## Summary of work function and surface energy for films with (100) faces that contain silicon

The following table summarises work function and surface energy for 11 films with (100) faces that contain silicon. The values were computed in the unnamed code at the PBEsol level.

\begin{tabular}{lrrrr}
\hline
crystal & crystal structure & film & work function (eV) & surface energy (J/m²) \\
\hline
NiPdSiGe(100) & Pmn2\_1 & 10.3 Å & 4.658 & 1.62 \\
NiPtSiGe(100) & Pmn2\_1 & 10.7 Å & 4.842 & 1.71 \\
PtSi(100) & Pnma & 11.2 Å & 5.048 & 1.75 \\
TiSi(100) & Cmmm & 9.0 Å & 3.930 & 1.79 \\
ThCo2Si2(100) & I4/mmm & 8.0 Å & 4.130 & 1.95 \\
HfTiSi2(100) & Pmn2\_1 & 9.2 Å & 3.781 & 2.13 \\
DyMn2Si2(100) & I4/mmm & 3.9 Å & 4.228 & 2.21 \\
NiRuSi2(100) & Pmn2\_1 & 6.0 Å & 4.770 & 2.27 \\
NiSi(100) & Pnma & 12.7 Å & 4.867 & 2.44 \\
Co2Si(100) & Pnma & 9.6 Å & 4.472 & 2.76 \\
HfCo2Si2(100) & I4/mmm & 7.4 Å & 4.665 & 2.89 \\
\hline
\end{tabular}

The largest work function in the table is found for PtSi(100) (5.048 eV), the smallest for HfTiSi2(100) (3.781 eV). Within this set, the surface energy cannot be inferred from the work function, as no clear relation between them is seen. For NiPtSiGe(100) (4.842 eV) and NiSi(100) (4.867 eV), the work function is nearly the same, whereas the surface energy is 1.71 J/m² for the former and 2.44 J/m² for the latter.